# Computed energy above the bulk, layer spacing and mean nearest-neighbour distance across sheets that contain silver

For 6 sheets that contain silver, the energy above the bulk, layer spacing and mean nearest-neighbour distance were calculated in UPET 0.3.1 at the PET-MAD-S 1.6+D3(BJ) level and are listed below.

| crystal | form | energy above the bulk (J/m²) | layer spacing (Å) | mean nearest-neighbour distance (Å) |
|---|---|---|---|---|
| CuAgF4 | 2 layers | 0.69 | 2.929 | 1.86 |
| ScAgP2S6 | 2 layers | 0.33 | 6.448 | 2.16 |
| AgBiP2Se6 | 2 layers | 0.32 | 6.719 | 2.33 |
| AgBiCl2O | 2 layers | 0.92 | 6.415 | 2.43 |
| AgBiPCl | 3 layers | 0.94 | 7.139 | 2.67 |
| AgBiAsCl | 2 layers | 0.78 | 7.309 | 2.69 |

At the top of the layer spacing range sits AgBiAsCl with 7.309 Å. At the bottom is CuAgF4 with 2.929 Å. By and large, layer spacing increases along with mean nearest-neighbour distance across these crystals. Compare AgBiCl2O with ScAgP2S6. The mean nearest-neighbour distance of AgBiCl2O is larger (2.43 Å against 2.16 Å), yet its layer spacing (6.415 Å) is smaller than that of ScAgP2S6 (6.448 Å). Mean layer spacing: 6.954 Å for the 3 crystals that contain chlorine, 5.365 Å for all others.